Crystals of four elements and their calculated net spin moments per atom

Calculations with SIESTA at the revPBE level yielded the net spin moments per atom reported below for 6 crystals of four elements. Prior to these calculations, all structures were relaxed with PBE. The mean atomic mass given in the table follows from the composition alone and does not depend on the calculations.

```
crystal	mean atomic mass (u)	net moment per atom (μB)
Sc2TiBiO6 (R3)	44.3	0.08
Co3IrSiGe (Pm)	78.3	0.32
La2TiFeO6 (P4/mmm)	47.8	0.33
AlFe2BiO6 (R3)	44.4	0.00
FeCoNiPt (R3m)	92.1	1.39
MgMn5Se3S3 (P3m1)	52.7	2.08
```

Among the crystals in the table, MgMn5Se3S3 has the largest net spin moment per atom (2.08 μB), whereas AlFe2BiO6 has the smallest (0.00 μB). Across the table, the net spin moment per atom generally follows the mean atomic mass: where the mean atomic mass is higher, the net spin moment per atom is usually larger too. This trend does not hold for every pair, however. Of Co3IrSiGe and La2TiFeO6, Co3IrSiGe has the higher mean atomic mass (78.3 u against 47.8 u), yet its net spin moment per atom (0.32 μB) is smaller than that of La2TiFeO6 (0.33 μB). Averaged over the 3 crystals that contain oxygen, the net spin moment per atom is 0.14 μB, compared with 1.26 μB for the others.